Point defects in crystals that contain calcium: change in volume per atom and distance to the site's neighbours

Calculated change in volume per atom and distance to the site's neighbours are given for 12 point defects in crystals that contain calcium, using r2SCAN as implemented in VASP 6.6.1.

| crystal | crystal structure | defect | change in volume (%) | mean distance to neighbours (Å) |
|---|---|---|---|---|
| CaCd2C3N6 | C2/m | 16.7% O | 8.438 | 1.22 |
| CaPdBN | P4/nmm | S-doped, cell of 32 atoms | 2.626 | 1.89 |
| CaClF | P4/nmm | Sr-doped, cell of 24 atoms | 2.117 | 2.48 |
| SrCa2F6 | I4/mmm | 25% In | 1.669 | 2.43 |
| CaB6 | Pm-3m | Sr-doped, cell of 28 atoms | 0.980 | 3.05 |
| CaMoO4 | I4_1/a | 6.25% N | 0.810 | 1.84 |
| CaB2S4 | Cccm | Na-doped, cell of 42 atoms | -0.016 | 2.98 |
| CaIn2 | P6_3/mmc | 4.17% Ag | -0.465 | 3.18 |
| CaRh2 | cubic Laves | Cd-doped, cell of 24 atoms | -0.898 | 3.08 |
| CaIn2Si2 | P4mm | 8.33% Mg | -0.965 | 3.02 |
| CaMg2 | P6_3/mmc | Zr-doped, cell of 36 atoms | -2.312 | 3.56 |
| CaTl | CsCl type | 12.5% Hf | -3.369 | 3.15 |

Crystals with a larger change in volume per atom tend to have a smaller distance to the site's neighbours. An exception is Sr-doped CaClF, whose change in volume per atom of 2.117 % exceeds that of CaMoO4 with 6.25% N (0.810 %), yet whose distance to the site's neighbours (2.48 Å) is larger than that of CaMoO4 with 6.25% N (1.84 Å).